Crystals of space group Cm: minimum direct gap and effective electron mass

This section reports calculated minimum direct gap and effective electron mass for 18 crystals of space group Cm. All values come from r2SCAN+rVV10 calculations carried out in VASP. The crystal structures were relaxed beforehand with PBE+D3(BJ), a different method from the one used for the values here.

| crystal | minimum direct gap (eV) | electron mass (mₑ) |
|---|---|---|
| In3TeSeS | 0.7 | 0.14 |
| CdSn5O6 | 1.5 | 0.41 |
| BeSnS2 | 2.5 | 0.46 |
| MgCdBr2Cl2 | 4.1 | 0.40 |
| Al2InBN4 | 2.0 | 0.33 |
| Y2Bi2Te3Se3 | 1.1 | 0.26 |
| Bi4TeSe4O | 0.4 | 0.29 |
| Ga2InSe2S | 1.2 | 0.14 |
| In4Se3S | 0.8 | 0.12 |
| W2MoSe2S4 | 1.5 | 0.59 |
| Al2GaBN4 | 3.5 | 0.38 |
| In6Se5S | 0.8 | 0.11 |
| ZnSn5O6 | 1.4 | 0.31 |
| MgSn5O6 | 1.4 | 0.30 |
| SiGe2P3 | 0.5 | 0.28 |
| GaIn5Te2Se4 | 0.5 | 0.09 |
| Al2BAsN4 | 2.1 | 1.10 |
| ZnSnS2 | 1.7 | 0.27 |

The largest effective electron mass in the table belongs to Al2BAsN4 (1.10 mₑ). The smallest effective electron mass belongs to GaIn5Te2Se4 (0.09 mₑ). On balance, a larger effective electron mass goes with a larger minimum direct gap in this set. An exception is Bi4TeSe4O compared with Ga2InSe2S: although the effective electron mass of Bi4TeSe4O is larger (0.29 mₑ against 0.14 mₑ), its minimum direct gap is smaller (0.4 eV against 1.2 eV). The 3 crystals that contain boron have a mean effective electron mass of 0.60 mₑ, against 0.28 mₑ for the rest.

Whether every one of these crystals can actually be made is not something these calculations show. Some are known only on paper.